**The mean nearest-neighbour distance, density and formation energy of crystals of space group R-3 from calculation**

The mean nearest-neighbour distance, density and formation energy reported here for 15 crystals of space group R-3 are calculated values. I obtained them with PBEsol, as implemented in VASP 6.6.1, and list them in the table.

| crystal | mean nearest-neighbour distance (Å) | density (g/cm³) | formation energy (eV/atom) |
|---|---|---|---|
| La2MnFeO6 | 2.0279 | 6.92 | −2.6181 |
| BaCu2Bi2O8 | 2.0768 | 7.16 | −0.9696 |
| LaScB2Te6 | 2.3359 | 5.18 | −0.3335 |
| CaMnC2O6 | 1.4880 | 3.23 | −1.9165 |
| SnPb6Te7 | 3.1868 | 8.08 | −0.3614 |
| CaNd2FeO6 | 2.0107 | 6.45 | −2.7033 |
| Mg3FeS8 | 2.2311 | 3.17 | −0.8257 |
| NbGa10Mo | 2.6790 | 7.71 | −0.1539 |
| LaCuC2O6 | 1.5023 | 4.57 | −1.8055 |
| V2InTlO6 | 1.7732 | 3.58 | −1.6201 |
| W3SnO8 | 2.0076 | 9.61 | −1.7452 |
| CaMgC2O6 | 1.4796 | 2.88 | −2.2566 |
| Ru3WO8 | 1.9691 | 8.88 | −1.3119 |
| CdTiO3 | 1.9501 | 5.87 | −2.3653 |
| TaAl10Cu | 2.7183 | 4.53 | −0.0519 |

As a rule, though not without exception, a crystal with a larger mean nearest-neighbour distance also has a higher formation energy here. The trend breaks down for La2MnFeO6 relative to V2InTlO6. Its mean nearest-neighbour distance is larger, at 2.0279 Å against 1.7732 Å, but its formation energy is lower, at −2.6181 eV/atom against −1.6201 eV/atom.